The values below are calculated with LDA in the unnamed plane-wave code and cover the Fermi velocity and maximum zone-centre phonon frequency without LO shift of 11 crystals of two elements. The mean atomic mass is fixed by the formula and needs no calculation.

| crystal | mean Fermi velocity (×10⁵ m/s) | max. phonon at Γ, no LO shift (cm⁻¹) | mean atomic mass (u) |
|---|---|---|---|
| FeO (zinc blende) | 1.81 | 353.09 | 35.92 |
| NiPt2 (fluorite) | 2.19 | 288.85 | 149.62 |
| GaNi3 (Cu3Au type) | 2.20 | 296.49 | 61.45 |
| Hf2Ni (antifluorite) | 2.93 | 192.45 | 138.56 |
| CrB (Cmcm) | 3.49 | 853.46 | 31.40 |
| LiHf2 (I4/mmm) | 4.25 | 382.35 | 121.31 |
| HfTe2 (CdI2 type) | 5.56 | 185.32 | 144.56 |
| ZrC (rock salt) | 5.63 | 448.84 | 51.62 |
| ScC (rock salt) | 5.90 | 440.95 | 28.48 |
| GePb (zinc blende) | 8.61 | 183.79 | 139.91 |
| GaCu3 (Cu3Au type) | 11.12 | 243.57 | 65.09 |

Of all crystals listed, GaCu3 shows the highest Fermi velocity, at 11.12 ×10⁵ m/s, while FeO shows the lowest, at 1.81 ×10⁵ m/s. Across the table, the maximum zone-centre phonon frequency without LO shift does not follow the Fermi velocity in any clear way. The mean Fermi velocity is 2.44 ×10⁵ m/s among the 3 crystals that contain nickel and 5.80 ×10⁵ m/s among the others.